# The volume per atom and density of crystals that contain lead

In the table that follows, 18 crystals that contain lead are listed together with their volume per atom and density, as calculated with PBE in GPAW. Unlike the other quantities, the mean atomic mass follows from the formula and is not a calculated result.

```
crystal              volume per atom (Å³)  mean atomic mass (u)  density (g/cm³)
BaTi2PbO6 (R3m)                      13.2                    54            6.741
BaTi2PbO6 (I4mm)                     14.2                    54            6.275
SrTiRuPbO6 (P4mm)                    12.4                    54            7.237
SrZrSnPbO6 (I-4)                     14.0                    60            7.129
Si3Ge3PbC (R3m)                      20.7                    65            5.218
Li4Cd2SnPb (R-3m)                    19.6                    72            6.135
MgIrPb2O6 (Fm-3m)                    12.7                    73            9.468
Ba2PbO4 (I4/mmm)                     18.3                    78            7.070
ZnPbS2 (I4/mcm)                      21.4                    84            6.525
CaCu2PbSe4 (P4/mmm)                  24.0                    86            5.960
CsPbCl3 (I4/mcm)                     36.6                    89            4.053
Si3Pb5C4 (Pm)                        23.2                    97            6.971
CdPb3S4 (Pmmm)                       25.4                   108            7.037
FePb (P2_13)                         19.6                   132           11.165
ZrPbTe3 (P6_3/mmc)                   32.6                   136            6.950
Pb2SbCl (P3m1)                       37.5                   143            6.324
MoPb2 (I4/mmm)                       22.5                   170           12.545
ZrPb3 (I4/mmm)                       27.3                   178           10.840
```

- The volume per atom ranges from 12.4 Å³ for SrTiRuPbO6 to 37.5 Å³ for Pb2SbCl.
- Crystals with a larger volume per atom tend to have a higher mean atomic mass as well.
- The tendency does not hold for CsPbCl3 and MoPb2. Here CsPbCl3 has the larger volume per atom (36.6 Å³, against 22.5 Å³ for MoPb2), but its mean atomic mass, 89 u, is lower than the 170 u found for MoPb2.
- The mean volume per atom is 14.1 Å³ among the 6 crystals that contain oxygen and 25.9 Å³ among the remaining ones.